For 9 sheets that contain tellurium the mean nearest-neighbour distance and layer spacing were computed with PET-OMat-S+D3(BJ), using UPET, and the results are listed below.

<table>
<tr><th>crystal</th><th>form</th><th>mean nearest-neighbour distance (Å)</th><th>layer spacing (Å)</th></tr>
<tr><td>GaTeCl</td><td>3 layers</td><td>2.352</td><td>7.17</td></tr>
<tr><td>Ga2TeS</td><td>4 layers</td><td>2.480</td><td>7.97</td></tr>
<tr><td>MoTeS</td><td>3 layers</td><td>2.514</td><td>6.51</td></tr>
<tr><td>Ga2TeSe</td><td>4 layers</td><td>2.516</td><td>8.04</td></tr>
<tr><td>InCuTe2</td><td>2 layers</td><td>2.776</td><td>5.87</td></tr>
<tr><td>SbAsTeSe2</td><td>2 layers</td><td>2.779</td><td>9.37</td></tr>
<tr><td>ScSbTeSe2</td><td>3 layers</td><td>2.800</td><td>9.56</td></tr>
<tr><td>InTe</td><td>2 layers</td><td>2.823</td><td>8.74</td></tr>
<tr><td>Sb2Te2Se</td><td>3 layers</td><td>2.952</td><td>9.75</td></tr>
</table>

The layer spacing and the mean nearest-neighbour distance broadly move together here. A larger layer spacing usually means a larger mean nearest-neighbour distance, though not in every case. Ga2TeS goes against this. Its layer spacing is larger than that of InCuTe2 (7.97 Å against 5.87 Å), yet its mean nearest-neighbour distance is smaller (2.480 Å against 2.776 Å). If you take only the 3 crystals that contain antimony, their mean layer spacing is 9.56 Å. For the others it is 7.38 Å.